# Table of density of states near the Fermi level, density, mean nearest-neighbour distance and formation energy for crystals that contain zirconium

This table gives the density of states near the Fermi level, density, mean nearest-neighbour distance and formation energy of 7 crystals that contain zirconium. All values were calculated with PBE using the unnamed code.

```json
[
  {"crystal": "ZrHf3N4", "structure": "Imm2", "DOS within 0.2 eV of the Fermi level (states/eV per atom)": 0.254, "density (g/cm³)": 11.94, "mean nearest-neighbour distance (Å)": 2.2742, "formation energy (eV/atom)": -1.6474},
  {"crystal": "Zr3Nb2N5", "structure": "R-3m", "DOS within 0.2 eV of the Fermi level (states/eV per atom)": 0.389, "density (g/cm³)": 7.60, "mean nearest-neighbour distance (Å)": 2.2532, "formation energy (eV/atom)": -1.4194},
  {"crystal": "ZrHf2Nb2N5", "structure": "Imm2", "DOS within 0.2 eV of the Fermi level (states/eV per atom)": 0.404, "density (g/cm³)": 10.21, "mean nearest-neighbour distance (Å)": 2.2306, "formation energy (eV/atom)": -1.3974},
  {"crystal": "Zr2Pt3Ir3B2", "structure": "P4mm", "DOS within 0.2 eV of the Fermi level (states/eV per atom)": 0.407, "density (g/cm³)": 15.02, "mean nearest-neighbour distance (Å)": 2.2343, "formation energy (eV/atom)": -0.6304},
  {"crystal": "Zr3HfSi4", "structure": "Pmm2", "DOS within 0.2 eV of the Fermi level (states/eV per atom)": 0.417, "density (g/cm³)": 6.44, "mean nearest-neighbour distance (Å)": 2.7243, "formation energy (eV/atom)": -0.5403},
  {"crystal": "SrZrGa2Ag2", "structure": "Imm2", "DOS within 0.2 eV of the Fermi level (states/eV per atom)": 0.691, "density (g/cm³)": 6.66, "mean nearest-neighbour distance (Å)": 2.7720, "formation energy (eV/atom)": -0.2719},
  {"crystal": "ScZr2V", "structure": "Pmm2", "DOS within 0.2 eV of the Fermi level (states/eV per atom)": 1.182, "density (g/cm³)": 5.46, "mean nearest-neighbour distance (Å)": 3.0121, "formation energy (eV/atom)": 0.2072}
]
```

Zr2Pt3Ir3B2 has the highest density in the table, at 15.02 g/cm³, while the lowest density, 5.46 g/cm³, belongs to ScZr2V. As a rule, though with some exceptions, I find a lower density for crystals whose mean nearest-neighbour distance is larger. This does not hold for ZrHf3N4 and Zr3Nb2N5. Although the mean nearest-neighbour distance of ZrHf3N4 is larger (2.2742 Å compared with 2.2532 Å), its density of 11.94 g/cm³ is higher than the 7.60 g/cm³ of Zr3Nb2N5. Although their mean nearest-neighbour distances are almost equal, at 2.2742 Å for ZrHf3N4 and 2.2532 Å for Zr3Nb2N5, the density differs clearly: 11.94 g/cm³ against 7.60 g/cm³. Some of the crystals considered here exist only on paper, and these calculations do not establish whether they can be made.